# Maximum gap near the Fermi level and change in volume per atom of indium-doped crystals

Table 1 lists the maximum gap near the Fermi level and change in volume per atom of 13 indium-doped crystals, calculated at the rev-vdW-DF2 level with VASP.

| crystal | crystal structure | defect | max. gap near the Fermi level (eV) | change in volume (%) |
|---|---|---|---|---|
| WTeSe | P-6m2 | In-doped, cell of 24 atoms | 0.46 | 3.57 |
| Mg2Al2Se5 | P-3m1 | In-doped, cell of 36 atoms | 0.94 | 1.38 |
| SiC | P-6m2 | In-doped, cell of 36 atoms | 1.29 | 2.34 |
| WMoS4 | P-6m2 | In-doped, cell of 24 atoms | 0.50 | 3.17 |
| HfSnS4 | P3m1 | In-doped, cell of 24 atoms | 0.82 | -0.74 |
| Ge4Se3S | Pm | In-doped, cell of 32 atoms | 0.42 | 0.41 |
| ZrSnSe2S2 | P3m1 | In-doped, cell of 36 atoms | 0.32 | -1.51 |
| HfTiS4 | P3m1 | In-doped, cell of 24 atoms | 0.38 | 1.69 |
| WMoSe4 | P-6m2 | In-doped, cell of 24 atoms | 0.36 | 3.15 |
| SnCl2 | Pnma | In-doped, cell of 24 atoms | 1.69 | -0.60 |
| CdH2O2 | P-3m1 | In-doped, +1% biaxial strain in the (0001) plane, cell of 30 atoms | 1.18 | 1.28 |
| BaSnF4 | P4/nmm | In-doped, cell of 24 atoms | 1.86 | -0.54 |
| SnSe2 | CdI2 type | In-doped, −1% biaxial strain in the (0001) plane, cell of 27 atoms | 0.37 | -0.27 |

- Among the crystals listed, the largest change in volume per atom is found for In-doped WTeSe, at 3.57 %, while In-doped ZrSnSe2S2 has the smallest, at -1.51 %.
- Within this set, the change in volume per atom shows no evident dependence on the maximum gap near the Fermi level.
- The 3 crystals that contain tungsten have a mean change in volume per atom of 3.30 %, compared with 0.34 % for the rest.